**Density of states near the Fermi level, volume per atom and density of crystals of two elements: calculated values**

Calculations with PBE+D3(BJ)-ATM in the unnamed plane-wave code gave the density of states near the Fermi level, volume per atom and density of 8 crystals of two elements, which the table reports.

```
crystal  structure  DOS within 0.2 eV of the Fermi level (states/eV per atom)  volume per atom (Å³)  density (g/cm³)
TiN      rock salt                                                      0.413                   9.4              5.5
SiC          I-4m2                                                      0.214                  10.5              3.2
NbN        WC type                                                      0.114                  10.7              8.3
MoO2        rutile                                                      0.317                  11.5              6.2
NbO2      I4_1/amd                                                      0.250                  11.8              5.9
AlAu2       I4/mmm                                                      0.237                  16.3             14.3
NbAs       WC type                                                      0.193                  17.2              8.1
PtTe2    CdI2 type                                                      0.433                  24.4             10.2
```

The density of states near the Fermi level is highest for PtTe2, at 0.433 states/eV per atom, and lowest for NbN, at 0.114 states/eV per atom. No consistent trend connects the volume per atom with the density of states near the Fermi level here.